We calculated the ionisation energy and minimum direct gap of 19 films that contain indium with HSE06, using VASP. The results are collected in the table. Structural relaxation was done beforehand, with r2SCAN.

| crystal | crystal structure | film | ionisation energy (eV) | minimum direct gap (eV) |
|---|---|---|---|---|
| YScInN3(110) | I4mm | 7.0 Å | 4.247 | 1.8 |
| GaIn2Sb3(010) | Imm2 | 20.3 Å | 4.784 | 0.8 |
| GaInSb2(11-20) | R3m | 9.1 Å | 4.932 | 1.5 |
| InSb(110) | zinc blende | 9.2 Å | 4.940 | 1.4 |
| In2AgAsSe2(100) | I-4m2 | 8.5 Å | 5.032 | 0.5 |
| GaIn2Sb2As(11-20) | P3m1 | 6.6 Å | 5.094 | 1.1 |
| GaIn4Sb3As2(010) | Cm | 6.7 Å | 5.103 | 1.1 |
| Ga2In3Sb2As3(11-20) | R3m | 8.6 Å | 5.129 | 1.4 |
| In3Sb2As(010) | Imm2 | 6.8 Å | 5.146 | 1.3 |
| Al2InSb3(100) | I-4m2 | 6.7 Å | 5.176 | 1.1 |
| InAs(110) | zinc blende | 4.3 Å | 5.487 | 2.2 |
| GaIn4As5(11-20) | R3m | 4.2 Å | 5.545 | 2.3 |
| InCd2CuS4(100) | I-42m | 14.1 Å | 5.630 | 1.9 |
| Al2In2P3N(11-20) | P3m1 | 9.6 Å | 5.673 | 1.6 |
| InCdSbS(11-20) | R3m | 4.4 Å | 5.783 | 2.6 |
| Al2In3As3P2(11-20) | R3m | 4.1 Å | 5.907 | 2.7 |
| InCuSe2(110) | I-42d | 4.1 Å | 5.940 | 2.3 |
| Al3InN4(010) | Cm | 8.0 Å | 6.089 | 2.7 |
| ScInO3(11-20) | R3m | 3.4 Å | 6.667 | 3.6 |

Crystals with a higher ionisation energy mostly have a larger minimum direct gap as well. Compare Al2InSb3(100) with YScInN3(110). The ionisation energy of Al2InSb3(100) is higher (5.176 eV against 4.247 eV), while its minimum direct gap is smaller (1.1 eV against 1.8 eV), contrary to the tendency. The mean ionisation energy is 5.121 eV for the 9 crystals that contain antimony and 5.622 eV for all others.